For 9 crystals that contain germanium, mean nearest-neighbour distance and density were calculated with PET-OMAD-S, using UPET 0.3.1. The table gives the results. Mean atomic mass is a property of the formula, not a result of these runs.

| crystal | structure | mean atomic mass (u) | mean nearest-neighbour distance (Å) | density (g/cm³) |
|---|---|---|---|---|
| GeSe | Pnma | 75.80 | 2.58 | 5.773 |
| Pd5IrSi2Ge | Amm2 | 94.79 | 2.43 | 11.038 |
| Si3Ge | Pmm2 | 39.22 | 2.36 | 3.159 |
| Ta4GeC3 | P-43m | 104.06 | 2.14 | 10.872 |
| Ge3C | P6_3mc | 57.48 | 2.11 | 5.649 |
| GeF2 | P4_12_12 | 36.88 | 1.89 | 3.737 |
| Si3Ge3N8 | Imm2 | 29.59 | 1.86 | 5.397 |
| NaLiTa2Ge2O10 | C2 | 43.57 | 1.85 | 5.807 |
| Si3GeO8 | Immm | 23.74 | 1.78 | 4.782 |

- As a rule, where the mean nearest-neighbour distance is larger, the mean atomic mass is higher too.
- The tendency does not always hold. For GeSe, the mean nearest-neighbour distance is larger than for Ta4GeC3 (2.58 Å against 2.14 Å), and still its mean atomic mass is lower (75.80 u against 104.06 u).
- The mean nearest-neighbour distance ranges from 1.78 Å for Si3GeO8 to 2.58 Å for GeSe.